# Log entry, crystals that contain molybdenum: formation energy and Fermi velocity

Below are calculated formation energy and Fermi velocity for 14 crystals that contain molybdenum. The method throughout is LDA, and the code is CP2K.

```
crystal,formation energy (eV/atom),mean Fermi velocity (×10⁵ m/s)
MoS2 (R-3m),-0.84,4.2
MoS2 (CdI2 type),-0.83,4.0
ZrMoCN (P3m1),-0.66,3.3
ZrMoPI (Pmm2),-0.53,3.5
Mo2AsP (P-6m2),-0.52,5.9
Ti2AlMo (Heusler),-0.36,3.3
TiMoH (Cm),-0.30,4.2
GaMoAs (I4mm),-0.27,3.6
MoC (WC type),-0.19,5.8
MoGe (WC type),-0.08,4.4
TiMo (Cmme),-0.04,3.1
CoNiMo2 (Pmmm),0.01,3.7
MoSb (WC type),0.29,5.2
Al2Mo (antifluorite),0.48,3.6
```

No crystal in the table has a Fermi velocity above that of Mo2AsP (5.9 ×10⁵ m/s) or below that of TiMo (3.1 ×10⁵ m/s). As far as this table goes, the formation energy and the Fermi velocity are not related in any obvious way. ZrMoPI and Mo2AsP have nearly the same formation energy, -0.53 eV/atom and -0.52 eV/atom, but clearly different values of the Fermi velocity, 3.5 ×10⁵ m/s and 5.9 ×10⁵ m/s.